**Results for selenium vacancies in crystals that contain sulfur: gap between filled and empty levels and defect formation energy**

Calculations with PBEsol in GPAW 26.7.0 provide the gap between filled and empty levels and defect formation energy of 16 selenium vacancies in crystals that contain sulfur, which are set out in the table below.

```
crystal      crystal structure                                                                 defect  gap between filled and empty levels (eV)  defect formation energy (eV)
HfSeS                        –                                    Se vacancy, sheet, cell of 35 atoms                                      0.00                          2.91
Ge6TeSe2S3                P3m1                             Se vacancy (site 1 of 2), cell of 35 atoms                                      0.00                          2.49
ZrSnSe2S2                   Cc                   Se vacancy (next to 2 Sn and 1 Zr), cell of 23 atoms                                      0.00                          0.93
Sn4Pb2Se3S3                 Pm                             Se vacancy (site 3 of 3), cell of 23 atoms                                      0.00                          2.29
Pb3SeS2                  P-3m1                                           Se vacancy, cell of 35 atoms                                      0.16                          2.06
Sb4Se5S                      –                      Se vacancy (site 2 of 3), sheet, cell of 19 atoms                                      0.26                          1.31
Zn3Hg2Se3S2                R3m                   Se vacancy (next to 1 Hg and 3 Zn), cell of 29 atoms                                      0.27                          2.40
Ge3TeSeS                  P3m1                                           Se vacancy, cell of 23 atoms                                      0.30                          2.16
Cd3TeSeS                  P3m1                                           Se vacancy, cell of 23 atoms                                      0.38                          2.91
Mg4TeSeS2                 Cmmm                                           Se vacancy, cell of 31 atoms                                      0.66                          3.66
Cd3Se2S                   P3m1                             Se vacancy (site 4 of 4), cell of 35 atoms                                      0.84                          2.83
Rb2Li2SeS               P2_1/m                                           Se vacancy, cell of 23 atoms                                      0.91                          4.42
Cd2SeS                    P3m1                             Se vacancy (site 1 of 2), cell of 31 atoms                                      1.06                          2.72
Mg6TeSe3S2                P3m1                             Se vacancy (site 3 of 3), cell of 47 atoms                                      1.38                          3.94
Zn3SeS2                  I-4m2  Se vacancy, −1.5% biaxial strain in the (001) plane, cell of 29 atoms                                      1.86                          3.18
BaAl2Se2S2                Cccm                                           Se vacancy, cell of 41 atoms                                      2.14                          3.18
```

In most cases, a crystal whose defect formation energy is higher than that of another also has the larger gap between filled and empty levels of the two, though some pairs depart from this pattern. An exception can be seen in the Se vacancy in HfSeS compared with the Se vacancy in Ge3TeSeS, since the Se vacancy in HfSeS has a higher defect formation energy (2.91 eV as opposed to 2.16 eV) but a smaller gap between filled and empty levels (0.00 eV as opposed to 0.30 eV).

The comparison of the Se vacancy in Ge6TeSe2S3 with the Se vacancy in Sb4Se5S gives a further exception. Here the higher defect formation energy belongs to the Se vacancy in Ge6TeSe2S3 (2.49 eV, against 1.31 eV for the Se vacancy in Sb4Se5S), while the gap between filled and empty levels of the Se vacancy in Ge6TeSe2S3, at 0.00 eV, is smaller than the 0.26 eV found for the Se vacancy in Sb4Se5S. Within this set, the Se vacancy in Rb2Li2SeS has the highest defect formation energy, at 4.42 eV, whereas the Se vacancy in ZrSnSe2S2 has the lowest defect formation energy, at 0.93 eV.